This table lists the density of states near the Fermi level and work function of 10 films with (100) faces. We calculate all values with HSE06 in the unnamed plane-wave code. Before these calculations, we relax all crystal structures with PBEsol.

| crystal | crystal structure | film | DOS within 0.2 eV of the Fermi level (states/eV per atom) | work function (eV) |
|---|---|---|---|---|
| BaCo2Ge2(100) | I4/mmm | 9.9 Å | 0.48 | 3.617 |
| Hf2Ge2BiSb(100) | – | 8 Å, Bi at the surface | 0.44 | 4.021 |
| BaCuAgGe2(100) | – | 9 Å, Cu at the surface | 0.34 | 3.450 |
| Hf2ZnIn4(100) | – | 10 Å, Zn at the surface | 0.67 | 3.867 |
| HfGeTe(100) | P4/nmm | 9.6 Å | 0.21 | 4.480 |
| Sr3Zn3Ag4Au11(100) | – | 11 Å, Ag at the surface | 0.32 | 3.977 |
| Zr3Co2PtB3C3(100) | – | 10 Å, Pt at the surface | 0.25 | 4.487 |
| Zn3Ru(100) | – | 7 Å, Zn at the surface | 0.46 | 4.215 |
| ZrCoBC(100) | – | 10 Å, Co at the surface | 0.26 | 4.351 |
| Hf2Ge2SbAs(100) | – | 8 Å, As at the surface | 0.40 | 4.233 |

The table's highest density of states near the Fermi level belongs to Hf2ZnIn4(100) (0.67 states/eV per atom), its lowest to HfGeTe(100) (0.21 states/eV per atom). Crystals with a higher density of states near the Fermi level mostly have a smaller work function. The tendency does not hold for Zn3Ru(100) and BaCuAgGe2(100). Although Zn3Ru(100) has a higher density of states near the Fermi level (0.46 states/eV per atom, against 0.34 states/eV per atom for BaCuAgGe2(100)), its work function of 4.215 eV is larger than the 3.450 eV of BaCuAgGe2(100). Averaged over the 3 crystals that contain zinc, the density of states near the Fermi level comes to 0.48 states/eV per atom. The other crystals give a mean of 0.34 states/eV per atom.